**Crystals of space group Immm: calculated net spin moment per atom and volume per atom**

Gathered in the table are 6 crystals of space group Immm, together with their net spin moment per atom and volume per atom as calculated with VASP using PBE.

| crystal | net moment per atom (μB) | volume per atom (Å³) |
|---|---|---|
| Y3Mn2Ga5Tl4 | 0.00 | 21.44 |
| Y3Ga8Fe3 | 0.00 | 17.49 |
| ZrFeGe2 | 0.33 | 15.68 |
| YFe10Re2 | 1.46 | 13.12 |
| Ta2CrC3 | 0.37 | 10.63 |
| ZrCr2N3 | 0.88 | 10.11 |

Taken together, the entries show the volume per atom falling as the net spin moment per atom grows in most cases, so that a larger net spin moment per atom mostly goes with a smaller volume per atom. A counterexample is provided by YFe10Re2, whose net spin moment per atom is larger than that of Ta2CrC3 (1.46 μB against 0.37 μB) while its volume per atom is larger (13.12 Å³ against 10.63 Å³).